Using GPAW 26.7.0 at the PBE level, the gap between filled and empty levels and maximum shift of a host atom were worked out for 13 point defects in crystals that contain germanium, as the table shows.

```
crystal	crystal structure	defect	gap between filled and empty levels (eV)	max. shift of a host atom (Å)
SiGe5N8	I-4	Si interstitial, cell of 29 atoms	1.03	1.016
GeO2	P4_12_12	O interstitial, cell of 25 atoms	2.21	0.842
Si3Ge4Sn	Pm	Ge vacancy (next to 2 Ge and 2 Sn), cell of 31 atoms	0.00	0.555
Al4SiGeS10	Pmn2_1	S vacancy (site 5 of 8), cell of 31 atoms	1.56	0.495
Ge	R-3m	H interstitial, +2% biaxial strain in the (111) plane, cell of 33 atoms	0.00	0.440
Ge7Te4SeS2	Cm	Ge vacancy (site 6 of 7), cell of 41 atoms	0.00	0.413
Si3Ge3SnC	Cm	C-on-Ge antisite (site 2 of 3), cell of 32 atoms	0.03	0.399
Ge2Sn2Se3S	R3m	Sn-on-S antisite, cell of 32 atoms	0.00	0.192
Si2GeO6	C2	Si-on-Ge antisite, cell of 36 atoms	4.57	0.171
Ge2Sn4Te5Se	P3m1	Sn vacancy (site 4 of 4), cell of 35 atoms	0.00	0.160
Si7Ge5	Cm	Cu interstitial, cell of 25 atoms	0.00	0.087
SiGe5	P6_3mc	Ge-on-Si antisite, cell of 48 atoms	0.02	0.051
GaGeTe	–	Ge-on-Te antisite, sheet, cell of 24 atoms	0.33	0.043
```

Across these crystals, the maximum shift of a host atom and the gap between filled and empty levels appeared to vary independently.